# Table of density of states near the Fermi level, layer spacing and interlayer binding energy for sheets that contain niobium

The density of states near the Fermi level, layer spacing and interlayer binding energy in this table rest on calculations with PBE+D3(BJ) in GPAW and cover 6 sheets that contain niobium.

\begin{tabular}{lrrrr}
\hline
crystal & form & DOS within 0.2 eV of the Fermi level (states/eV per atom) & layer spacing (Å) & binding energy of the two layers (J/m²) \\
\hline
NbBrN & turned 180°, Br over Br & 1.255 & 5.53 & 0.484 \\
NbSO & turned 180°, O over Nb & 1.183 & 5.46 & 0.462 \\
NbTeSe & parallel, Se over Te & 1.035 & 7.06 & 0.405 \\
NbSeS & parallel, Se over S & 0.901 & 6.56 & 0.392 \\
NbSe2 & turned 180°, Se over Se & 0.890 & 6.75 & 0.401 \\
NbS2 & parallel, S over S & 0.838 & 6.36 & 0.383 \\
\hline
\end{tabular}

A higher density of states near the Fermi level generally goes along with a higher interlayer binding energy in this table, although the trend is not strict. One exception involves NbSeS and NbSe2. The density of states near the Fermi level of NbSeS (0.901 states/eV per atom) exceeds that of NbSe2 (0.890 states/eV per atom), while its interlayer binding energy (0.392 J/m²) is lower than that of NbSe2 (0.401 J/m²).